## Density and mean nearest-neighbour distance in a set of crystals of space group P3m1

The table lists 9 crystals of space group P3m1 with their density and mean nearest-neighbour distance, calculated with PET-OMAD-S in UPET.

| crystal | density (g/cm³) | mean nearest-neighbour distance (Å) |
|---|---|---|
| Al4SbAs3 | 3.87 | 2.486 |
| HfNb2Mo3N6 | 9.83 | 2.189 |
| AlB5Sb6 | 5.80 | 2.293 |
| Ga3Sb2N | 5.77 | 2.303 |
| ZrNb2Mo3N6 | 8.62 | 2.184 |
| TiNb2Mo3N6 | 8.37 | 2.160 |
| Ga6As5P | 5.12 | 2.425 |
| Al6CoCu2Ag | 5.10 | 2.423 |
| Hg8Se3S5 | 7.81 | 2.562 |

Crystals with a larger mean nearest-neighbour distance mostly have a lower density. Hg8Se3S5 and Al6CoCu2Ag go against this tendency: Hg8Se3S5 has the larger mean nearest-neighbour distance (2.562 Å against 2.423 Å), yet its density, 7.81 g/cm³, is higher than that of Al6CoCu2Ag, 5.10 g/cm³. Another exception is HfNb2Mo3N6 compared with TiNb2Mo3N6. Although HfNb2Mo3N6 has the larger mean nearest-neighbour distance, 2.189 Å against 2.160 Å for TiNb2Mo3N6, it has a higher density: 9.83 g/cm³ against 8.37 g/cm³. Along TiNb2Mo3N6 2.160 Å, ZrNb2Mo3N6 2.184 Å, HfNb2Mo3N6 2.189 Å, where one element is replaced by the next in its group, the mean nearest-neighbour distance grows step by step. Calculations of this kind do not show whether all of these crystals can be made. Some of them exist only on paper.